**The density and maximum zone-centre phonon frequency without LO shift of crystals that contain zirconium**

Listed below are the density and maximum zone-centre phonon frequency without LO shift of 7 crystals that contain zirconium, each of them calculated at the MACE-MPA-0+D3(BJ) level with MACE.

```
crystal             density (g/cm³)  max. phonon at Γ, no LO shift (cm⁻¹)
ZrSnPb2O6 (Amm2)              8.279                                 731.2
Zr2HfSiO8 (P-4m2)             6.575                                 717.0
Sr3ZrHfO7 (I4mm)              5.970                                 743.1
CaZrAl2O6 (P4/mmm)            4.775                                 842.6
Sr2ZrHfO6 (Amm2)              6.279                                 804.3
ZrPtS4 (P-3m1)                5.759                                 330.6
ZrTiO4 (I-4m2)                4.260                                 615.3
```

Within this set, ZrSnPb2O6 has the highest density, at 8.279 g/cm³, whereas ZrTiO4 has the lowest density, at 4.260 g/cm³. In this table, the maximum zone-centre phonon frequency without LO shift and the density do not appear to be related in any clear way. Although the maximum zone-centre phonon frequency without LO shift of ZrSnPb2O6 (731.2 cm⁻¹) is almost identical to that of Zr2HfSiO8 (717.0 cm⁻¹), the two differ markedly in density, with 8.279 g/cm³ against 6.575 g/cm³.